**Calculated density of states near the Fermi level, mean nearest-neighbour distance and surface energy of films that contain aluminium**

Below are calculated values of density of states near the Fermi level, mean nearest-neighbour distance and surface energy for 7 films that contain aluminium. All calculations used PBE in GPAW.

<table>
<tr><th>crystal</th><th>crystal structure</th><th>film</th><th>DOS within 0.2 eV of the Fermi level (states/eV per atom)</th><th>mean nearest-neighbour distance (Å)</th><th>surface energy (J/m²)</th></tr>
<tr><td>Al3Ni2(0001)</td><td>P-3m1</td><td>19.7 Å</td><td>0.26</td><td>2.439</td><td>1.67</td></tr>
<tr><td>MgAl2Cu(001)</td><td>Cmcm</td><td>14.2 Å</td><td>0.38</td><td>2.558</td><td>1.38</td></tr>
<tr><td>Al3Ga(010)</td><td>C2/m</td><td>11.7 Å</td><td>0.40</td><td>2.818</td><td>0.80</td></tr>
<tr><td>TaAl12(001)</td><td>Im-3</td><td>11.5 Å</td><td>0.42</td><td>2.740</td><td>1.05</td></tr>
<tr><td>YAlGe(100)</td><td>Cmcm</td><td>4.1 Å</td><td>0.42</td><td>2.734</td><td>1.14</td></tr>
<tr><td>Li9Al4(100)</td><td>P-1</td><td>8.7 Å</td><td>0.44</td><td>2.687</td><td>0.91</td></tr>
<tr><td>Al3NiPt(11-20)</td><td>P3m1</td><td>4.1 Å</td><td>0.52</td><td>2.494</td><td>1.50</td></tr>
</table>

Of all entries, Al3Ga(010) has the largest mean nearest-neighbour distance (2.818 Å). The smallest belongs to Al3Ni2(0001) (2.439 Å). Sorting by mean nearest-neighbour distance shows a tendency: a larger mean nearest-neighbour distance is usually paired with a lower surface energy. Compare TaAl12(001) and Li9Al4(100). The mean nearest-neighbour distance is 2.740 Å for TaAl12(001) and 2.687 Å for Li9Al4(100), and the surface energy is 1.05 J/m² for TaAl12(001) and 0.91 J/m² for Li9Al4(100). The crystal with the larger mean nearest-neighbour distance thus has the higher surface energy, against the tendency.